The table lists the elastic constant C33, Young's modulus and elastic constant C11 of 7 crystals of space group P4/mmm, as calculated with r2SCAN in VASP.

```json
[
  {"crystal": "CaTaNO2", "C33 (GPa)": 464, "Young's modulus (GPa)": 322, "C11 (GPa)": 459.0},
  {"crystal": "RbMg4As2P", "C33 (GPa)": 45, "Young's modulus (GPa)": 45, "C11 (GPa)": 91.3},
  {"crystal": "KMg4As2P", "C33 (GPa)": 47, "Young's modulus (GPa)": 33, "C11 (GPa)": 93.4},
  {"crystal": "K2PdCl4", "C33 (GPa)": 26, "Young's modulus (GPa)": 23, "C11 (GPa)": 33.6},
  {"crystal": "NaLaBiI", "C33 (GPa)": 66, "Young's modulus (GPa)": 51, "C11 (GPa)": 67.7},
  {"crystal": "TiIn", "C33 (GPa)": 155, "Young's modulus (GPa)": 156, "C11 (GPa)": 188.0},
  {"crystal": "Sr6SiGeO2", "C33 (GPa)": 112, "Young's modulus (GPa)": 99, "C11 (GPa)": 112.0}
]
```

Crystals with a higher Young's modulus mostly have a higher elastic constant C33 as well. An exception is seen for RbMg4As2P and KMg4As2P: RbMg4As2P has the higher Young's modulus of the two (45 GPa against 33 GPa), yet its elastic constant C33 is lower (45 GPa against 47 GPa). The elastic constant C33 ranges from 26 GPa for K2PdCl4 to 464 GPa for CaTaNO2.